## Table of density of states near the Fermi level and work function for films that contain gold

The table lists 15 films that contain gold with their density of states near the Fermi level and work function. We calculate all values with LDA in VASP. We take the structures as relaxed with PBEsol.

| crystal | crystal structure | film | DOS within 0.2 eV of the Fermi level (states/eV per atom) | work function (eV) |
|---|---|---|---|---|
| Y3Au2(100) | P4/mbm | 8.0 Å | 1.143 | 3.7 |
| In3Ag5Au(110) | – | 12 Å, In at the surface | 0.367 | 4.1 |
| MgAu(110) | CsCl type | 6.9 Å | 0.413 | 4.3 |
| AlAu(001) | Pnma | 6.3 Å | 0.345 | 4.4 |
| InAu3BiSb(100) | P2_1/m | 14.8 Å | 0.406 | 4.5 |
| CuAuSn2(11-20) | P-3m1 | 8.5 Å | 0.439 | 4.8 |
| In2Cu3Au9Sn4(110) | – | 8 Å, Sn at the surface | 0.421 | 4.8 |
| In2CuAu3(110) | – | 8 Å, In at the surface | 0.405 | 4.8 |
| InCu2Au2Sn(100) | I4mm | 8.0 Å | 0.369 | 4.8 |
| AuRuGe2(100) | Pmn2_1 | 5.5 Å | 0.558 | 4.9 |
| Li2Au3Pd3(111) | – | 9 Å, Pd at the surface | 0.376 | 4.9 |
| Ga4In2Cu3Au9(110) | – | 8 Å, Ga at the surface | 0.361 | 5.0 |
| CoAuSi2(100) | Pmn2_1 | 7.0 Å | 0.449 | 5.0 |
| AuSe(010) | – | 8 Å, Au at the surface | 0.280 | 5.2 |
| AuPt(10-10) | R-3m | 6.5 Å | 1.005 | 5.9 |

The density of states near the Fermi level of Y3Au2(100) is 1.143 states/eV per atom. This is the highest value here. The lowest value belongs to AuSe(010), at 0.280 states/eV per atom. We find no clear link between the density of states near the Fermi level and the work function in these crystals. In3Ag5Au(110) and Ga4In2Cu3Au9(110) match closely in density of states near the Fermi level, at 0.367 states/eV per atom and 0.361 states/eV per atom. In work function they differ clearly, with 4.1 eV and 5.0 eV.